For 7 films that contain lithium, we calculated the electron affinity, ionisation energy and minimum direct gap with PBE+D4 as implemented in CP2K 2026.2.

\begin{tabular}{lrrrrr}
\hline
crystal & crystal structure & film & electron affinity (eV) & ionisation energy (eV) & minimum direct gap (eV) \\
\hline
Li4HN(001) & I4\_1/a & 12.3 Å & 1.27 & 2.378 & 1.298 \\
LiH(110) & rock salt & 12.6 Å & 1.22 & 4.299 & 3.083 \\
Li4SeS(11-20) & R-3m & 10.4 Å & 2.17 & 5.325 & 3.157 \\
Li2In2TeS3(11-20) & – & 8 Å, Te at the surface & 4.04 & 5.794 & 1.772 \\
Li2In2S3O(11-20) & – & 8 Å, O at the surface & 3.51 & 5.794 & 2.281 \\
Li2In2SeS3(11-20) & – & 8 Å, Se at the surface & 4.07 & 6.276 & 2.245 \\
LiInS2(11-20) & – & 8 Å, S at the surface & 4.08 & 6.487 & 2.425 \\
\hline
\end{tabular}

The largest minimum direct gap in the table belongs to Li4SeS(11-20), at 3.157 eV, and the smallest minimum direct gap to Li4HN(001), at 1.298 eV. The data give no clear sign that the minimum direct gap depends on the electron affinity.